I calculated the net spin moment per atom and volume per atom of 9 crystals of space group I4/mmm with PBE. The program used was VASP 6.6.1. The results are collected in the table. Unlike the other values, the mean atomic mass is not a result of the calculations. It is taken from the formula.

```
crystal       net moment per atom (μB)  mean atomic mass (u)  volume per atom (Å³)
Gd2TeO2                           2.80                  94.8                 20.08
SmGa2Pd2                          1.20                 100.5                 19.60
LaV4Al8                           0.00                  43.0                 17.07
Mn2Fe2Ni3Pt9                      1.21                 134.6                 14.20
Sr2RhO4                           0.16                  48.9                 14.04
Sr2RuO4                           0.04                  48.6                 13.91
Ca2Ni6P5                          0.00                  45.2                 13.70
Nb4Co4Si7                         0.00                  53.6                 13.17
Fe                                0.00                  55.8                 10.75
```

Most crystals with a larger volume per atom also show a larger net spin moment per atom. This does not have to hold for every pair. One exception can be seen when LaV4Al8 is compared with Sr2RuO4. LaV4Al8 has the larger volume per atom, 17.07 Å³ against 13.91 Å³. But its net spin moment per atom is smaller, 0.00 μB against 0.04 μB.